For 9 point defects in crystals that contain germanium, the change in volume per atom, maximum gap near the Fermi level and distance to the site's neighbours were calculated with r2SCAN in VASP. The results are given in the following table.

| crystal | crystal structure | defect | change in volume (%) | max. gap near the Fermi level (eV) | mean distance to neighbours (Å) |
|---|---|---|---|---|---|
| PbGeO3 | cubic perovskite | 25% Ga | 1.361 | 0.40 | 2.645 |
| Ca3GeO | Pm-3m | Se-doped, cell of 40 atoms | 5.813 | 0.28 | 2.603 |
| Si7Ge | Cm | 3.57% Mg | 1.819 | 0.55 | 2.562 |
| GeO2 | P4_2/mnm | Cl-doped, cell of 24 atoms | 8.620 | 1.44 | 2.275 |
| Si3Ge3N8 | Pm | S-doped, cell of 28 atoms | 4.854 | 2.92 | 2.218 |
| HfGe5N8 | I-4 | Sb-doped, cell of 28 atoms | 3.001 | 0.62 | 2.133 |
| Si3Ge5Sn2 | C2 | 6.67% C | -4.094 | 0.63 | 2.132 |
| GeC | P3m1 | 5% Sb | 1.736 | 2.02 | 2.097 |
| SiGe5N8 | Pm | 20% In | 6.701 | 1.66 | 2.056 |

The largest maximum gap near the Fermi level in the table belongs to S-doped Si3Ge3N8 (2.92 eV). The smallest belongs to Se-doped Ca3GeO (0.28 eV). A tendency is apparent: where the distance to the site's neighbours is larger, the maximum gap near the Fermi level is usually smaller.

One exception is Cl-doped GeO2, compared with Sb-doped HfGe5N8. Although the distance to the site's neighbours of Cl-doped GeO2 is larger (2.275 Å against 2.133 Å), its maximum gap near the Fermi level (1.44 eV) is larger than that of Sb-doped HfGe5N8 (0.62 eV). For the 3 crystals in the table that contain nitrogen, the mean maximum gap near the Fermi level amounts to 1.73 eV. The remaining crystals average 0.89 eV.